# Table of density of states near the Fermi level and work function for films with (11-20) faces

For 12 films with (11-20) faces, the density of states near the Fermi level and work function were calculated with optB88-vdW, using CP2K, and the results are collected in the table. Lattice and atomic positions were taken from an earlier relaxation carried out with r2SCAN.

\begin{tabular}{lrrrr}
\hline
crystal & crystal structure & film & DOS within 0.2 eV of the Fermi level (states/eV per atom) & work function (eV) \\
\hline
YB2(11-20) & P6/mmm & 8.2 Å & 0.375 & 3.232 \\
Al4CuPt(11-20) & R-3m & 8.2 Å & 0.407 & 4.715 \\
ZrNbC2(11-20) & R-3m & 6.4 Å & 0.431 & 3.823 \\
TiTaCN(11-20) & R3m & 6.1 Å & 0.460 & 4.088 \\
ZrHfN2(11-20) & P-6m2 & 7.9 Å & 0.485 & 4.012 \\
Zr2CN(11-20) & R-3m & 6.5 Å & 0.510 & 3.518 \\
ZrHfTiN3(11-20) & P3m1 & 6.3 Å & 0.512 & 3.433 \\
NbN(11-20) & WC type & 8.8 Å & 0.572 & 4.416 \\
TaN(11-20) & WC type & 5.9 Å & 0.577 & 4.689 \\
CdSnAs2(11-20) & R-3m & 6.0 Å & 0.806 & 4.632 \\
MgZr(11-20) & R-3m & 10.6 Å & 0.992 & 3.606 \\
RuMo(11-20) & WC type & 4.1 Å & 1.341 & 4.076 \\
\hline
\end{tabular}

The highest density of states near the Fermi level in this set belongs to RuMo(11-20) (1.341 states/eV per atom) and the lowest to YB2(11-20) (0.375 states/eV per atom). Between the density of states near the Fermi level and the work function, no consistent trend can be seen here.